Results for crystals that contain sodium: mean nearest-neighbour distance and density

For each of 14 crystals that contain sodium, the table gives the mean nearest-neighbour distance and density as calculated with SevenNet-l3i5 in SevenNet 0.13.0.

| crystal | mean nearest-neighbour distance (Å) | density (g/cm³) |
|---|---|---|
| K2NaCl3 (P-3m1) | 3.0424 | 1.975 |
| NaLiTiCoO4 (Cm) | 2.0392 | 4.015 |
| Na2NiO2 (P2_1/m) | 2.0775 | 3.664 |
| Na2Sb2S3O3 (R3) | 2.2241 | 3.720 |
| NaCoO2 (R-3m) | 2.0642 | 4.796 |
| NaMgF3 (Pnma) | 2.0712 | 2.961 |
| Na7LiB4O10 (P1) | 1.7086 | 2.419 |
| NaLi2Sb (Heusler) | 2.9628 | 3.289 |
| KNaHf4Bi2O12 (Pmm2) | 2.1159 | 8.037 |
| NaCdO2 (R-3m) | 2.3420 | 5.185 |
| Na2LiN3O6 (Imm2) | 1.5528 | 2.068 |
| Na3AuO3 (P4_2/mnm) | 2.1504 | 4.956 |
| Na3VO4 (I-42m) | 1.9688 | 2.458 |
| Na2Te (antifluorite) | 3.1834 | 2.901 |

The density is highest for KNaHf4Bi2O12 (8.037 g/cm³) and lowest for K2NaCl3 (1.975 g/cm³). I see no clear connection between the density and the mean nearest-neighbour distance of these crystals.